**Table of minimum direct gaps, crystals that contain aluminium**

Calculations with rSCAN in VASP were carried out for 11 crystals that contain aluminium. The table gives the resulting minimum direct gaps. The crystal structures were relaxed beforehand with PBEsol. Unlike the other columns, the mean atomic mass is not obtained from the calculations but from the composition.

| crystal | structure | minimum direct gap (eV) | mean atomic mass (u) |
|---|---|---|---|
| Sc2AlGaO6 | P-6m2 | 4.03 | 28.26 |
| La2ScAlO6 | P-6m2 | 3.78 | 44.58 |
| La2ScAlO6 | P4/mmm | 3.41 | 44.58 |
| AlGa2P3 | P3m1 | 2.40 | 43.23 |
| ScAlBi2O6 | P-6m2 | 2.02 | 58.59 |
| AlGa2AsP2 | Cm | 1.99 | 50.55 |
| Al4GaAs5 | Imm2 | 1.82 | 55.23 |
| AlIn3P4 | P3m1 | 1.58 | 61.92 |
| AlSb | wurtzite | 1.38 | 74.37 |
| AlGa2SbP2 | Cm | 1.13 | 58.36 |
| Al2BAs3 | P3m1 | 0.61 | 48.26 |

Of the crystals in the table, Sc2AlGaO6 has the largest minimum direct gap (4.03 eV) and Al2BAs3 the smallest (0.61 eV). The minimum direct gap and the mean atomic mass tend to move in opposite directions: where the minimum direct gap is larger, the mean atomic mass is mostly lower. The tendency does not hold for ScAlBi2O6 and Al2BAs3. Although the minimum direct gap of ScAlBi2O6 is larger (2.02 eV, compared with 0.61 eV), its mean atomic mass of 58.59 u is higher than the 48.26 u of Al2BAs3. Another exception concerns AlIn3P4 and AlGa2SbP2. Of the two, AlIn3P4 has the larger minimum direct gap, 1.58 eV as opposed to 1.13 eV. Its mean atomic mass, however, is higher than that of AlGa2SbP2, at 61.92 u against 58.36 u.